The table lists the volume per atom, formation energy and minimum direct gap of 12 crystals of space group Cmmm, calculated with r2SCAN in the unnamed plane-wave code.

```
crystal	volume per atom (Å³)	formation energy (eV/atom)	minimum direct gap (eV)
YAl3N4	10.0	-1.3061	2.2
VInO4	11.2	-2.0853	0.9
Ba2SrTi3O9	12.5	-3.4190	2.3
ZrHfO4	12.7	-3.7223	4.2
ZrTi2Pb3O9	13.0	-2.5648	2.5
YNbO4	13.3	-3.2919	2.9
Ba2SrHf3O9	14.4	-3.6404	4.4
Ba2SrZr3O9	14.7	-3.5810	4.0
W2TeO9	14.7	-1.8053	1.8
Ba4SrZr5O15	14.7	-3.5883	3.9
BaMgC4	19.7	0.1872	2.7
Mg7ZnSe8	20.3	-1.3370	1.8
```

- The minimum direct gap is usually smaller where the formation energy is higher.
- The trend does not hold for BaMgC4 and VInO4, among others: BaMgC4 has the higher formation energy of the two (0.1872 eV/atom against -2.0853 eV/atom) but a larger minimum direct gap (2.7 eV against 0.9 eV).
- VInO4 sits at the bottom of the minimum direct gap range with 0.9 eV, and Ba2SrHf3O9 at the top with 4.4 eV.
- Replacing one element by the next member down its group raises the minimum direct gap each time (Ba2SrTi3O9 2.3 eV, Ba2SrZr3O9 4.0 eV, Ba2SrHf3O9 4.4 eV).